Here are the elastic constant C33, density, maximum zone-centre phonon frequency without LO shift and bulk modulus I got for 11 crystals of space group I-4. All values were calculated in UPET with PET-OMat-S+D3(BJ).

| crystal | C33 (GPa) | density (g/cm³) | max. phonon at Γ, no LO shift (cm⁻¹) | bulk modulus (GPa) |
|---|---|---|---|---|
| Si5CN8 | 439.33 | 3.52 | 992.53 | 273.55 |
| TiSi5N8 | 307.82 | 3.53 | 924.87 | 236.43 |
| YAlGa2N4 | 182.36 | 5.12 | 640.47 | 158.01 |
| Mg2SiSnN4 | 182.26 | 4.28 | 767.67 | 149.03 |
| MgCdGe2P4 | 89.49 | 3.84 | 385.40 | 70.61 |
| AlGa4As5 | 103.69 | 4.93 | 350.24 | 67.70 |
| In5AsP4 | 86.98 | 4.91 | 334.31 | 61.66 |
| MgCdPb2P4 | 70.24 | 5.31 | 360.27 | 53.04 |
| MgCdSn2As4 | 67.05 | 5.02 | 290.78 | 50.98 |
| Hg5Te4Se | 49.96 | 7.78 | 156.48 | 39.56 |
| Mg5Te4Se | 46.97 | 3.76 | 286.73 | 39.17 |

Crystals with a higher maximum zone-centre phonon frequency without LO shift mostly had a higher bulk modulus as well. This did not hold for Mg2SiSnN4 compared with YAlGa2N4. With a higher maximum zone-centre phonon frequency without LO shift of 767.67 cm⁻¹ against 640.47 cm⁻¹, Mg2SiSnN4 still had a lower bulk modulus, 149.03 GPa against 158.01 GPa.

The 3 crystals that contain silicon had a mean maximum zone-centre phonon frequency without LO shift of 895.02 cm⁻¹, against 350.58 cm⁻¹ for the rest. The maximum zone-centre phonon frequency without LO shift ranged from 156.48 cm⁻¹ for Hg5Te4Se up to 992.53 cm⁻¹ for Si5CN8.